# Calculated mean nearest-neighbour distance and band gap of sheets that contain selenium

We ran PBE calculations in CP2K on 11 sheets that contain selenium and collected their mean nearest-neighbour distance and band gap in the table below.

```
crystal	mean nearest-neighbour distance (Å)	band gap (eV)
Ta4SeS	2.67	0.00
HfSnSe3S	2.61	0.00
GeSe2	2.60	0.00
Nb3WSe2S6	2.47	0.00
Mo2TeSeS2	2.50	1.31
TiSn3Se4S4	2.60	0.00
Hf4Te2SeS5	2.61	0.00
Sc2GeTe2Se2	2.73	0.41
Mo3SeS5	2.44	1.59
W2SnSeS5	2.45	0.00
WSnSeS3	2.47	0.00
```

The mean nearest-neighbour distance ranges from 2.44 Å for Mo3SeS5 up to 2.73 Å for Sc2GeTe2Se2. In this table, the band gap and the mean nearest-neighbour distance show no clear relation to each other.